This table contains work function and density of states near the Fermi level of 10 films that contain cobalt, computed at the vdW-DF level with SIESTA. Before these calculations, the structures were relaxed with PBE.

| crystal | crystal structure | film | work function (eV) | DOS within 0.2 eV of the Fermi level (states/eV per atom) |
|---|---|---|---|---|
| CoSi2(111) | fluorite | 9.3 Å | 5.2 | 0.676 |
| CoIrSi4(101) | P4/mmm | 12.8 Å | 5.0 | 0.359 |
| FeCoNi(001) | P2/m | 12.2 Å | 4.7 | 0.907 |
| Co2NiSiGe(11-20) | P-6m2 | 7.6 Å | 4.6 | 1.086 |
| Al2CoRu(110) | Heusler | 6.2 Å | 4.6 | 0.993 |
| MnCo3(110) | Pmmm | 8.1 Å | 4.5 | 1.382 |
| Al3Co5Cu5Sn2(100) | – | 7 Å, Sn at the surface | 4.2 | 0.870 |
| Al3In2Co5Cu5(100) | – | 7 Å, In at the surface | 4.1 | 0.894 |
| TiCo(110) | CsCl type | 6.3 Å | 3.7 | 0.752 |
| Ti2Al3Co5Cu5(100) | – | 7 Å, Ti at the surface | 3.6 | 0.793 |

Within this set, the work function and the density of states near the Fermi level vary without a clear connection. MnCo3(110) shows the highest density of states near the Fermi level of the table and CoIrSi4(101) the lowest. Averaged over the 3 crystals that contain silicon, the density of states near the Fermi level is 0.707 states/eV per atom. The remaining crystals average 0.942 states/eV per atom.